The minimum direct gap and mean nearest-neighbour distance shown here for 16 films with (001) faces were obtained by calculation, with PBEsol as the method and VASP as the program.

\begin{tabular}{lrrrr}
\hline
crystal & crystal structure & film & minimum direct gap (eV) & mean nearest-neighbour distance (Å) \\
\hline
CsBr(001) & rock salt & 14.4 Å & 4.3 & 3.563 \\
SrS(001) & rock salt & 17.9 Å & 2.3 & 2.965 \\
KF(001) & rock salt & 15.9 Å & 5.4 & 2.640 \\
NaLaO2(001) & I4\_1/amd & 11.4 Å & 2.1 & 2.373 \\
TaAgS3(001) & Pnma & 6.1 Å & 0.4 & 2.351 \\
LaScO3(001) & Pnma & 11.3 Å & 3.6 & 2.117 \\
LiF(001) & rock salt & 4.0 Å & 7.0 & 1.977 \\
Ta2SbN5(001) & – & 10 Å, Sb at the surface & 0.6 & 1.973 \\
HfTiO4(001) & P2\_1 & 10.1 Å & 2.6 & 1.961 \\
PbGeO3(001) & C2/m & 13.4 Å & 1.4 & 1.949 \\
BaO2(001) & I4/mmm & 3.4 Å & 2.7 & 1.933 \\
Zn2Te3O8(001) & C2/c & 17.3 Å & 3.3 & 1.922 \\
WPbO4(001) & I4\_1/a & 11.9 Å & 3.0 & 1.918 \\
TiO2(001) & P4\_2/mnm & 4.4 Å & 1.5 & 1.865 \\
MgWO4(001) & P2/c & 7.4 Å & 2.9 & 1.850 \\
SiGeO4(001) & P-42\_1m & 16.8 Å & 1.0 & 1.797 \\
\hline
\end{tabular}

The mean nearest-neighbour distance and the minimum direct gap do not appear to be connected in any evident way here. The largest mean nearest-neighbour distance in the table belongs to CsBr(001), at 3.563 Å, and the smallest to SiGeO4(001), at 1.797 Å.